Density, shear modulus, elastic constant C44 and elastic constant C12 of elemental crystals

The table lists the density, shear modulus, elastic constant C44 and elastic constant C12 of 8 elemental crystals. All values were calculated with optB88-vdW in SIESTA 5.4.2.

| crystal | density (g/cm³) | shear modulus (GPa) | C44 (GPa) | C12 (GPa) |
|---|---|---|---|---|
| Li (fcc) | 0.584 | 5.51 | 13.42 | 13.08 |
| Li (bcc) | 0.583 | 4.65 | 13.08 | 13.85 |
| Ru (fcc) | 12.019 | 181.47 | 241.46 | 225.31 |
| La (fcc) | 6.430 | 15.27 | 22.36 | 23.28 |
| Te (P3_121) | 6.179 | 25.01 | 54.67 | 16.82 |
| Na (bcc) | 1.071 | 4.29 | 7.07 | 8.42 |
| C (diamond) | 3.409 | 500.37 | 545.81 | 121.59 |
| Al (fcc) | 2.654 | 20.43 | 20.47 | 51.16 |

At one end of the elastic constant C12 column stands Ru with 225.31 GPa. At the other end stands Na with 8.42 GPa. Crystals with a higher elastic constant C12 tend to have a higher shear modulus as well. Compare Li (bcc) with Li (fcc). With 13.85 GPa against 13.08 GPa, Li (bcc) has the higher elastic constant C12. Its shear modulus, however, is lower, at 4.65 GPa against 5.51 GPa.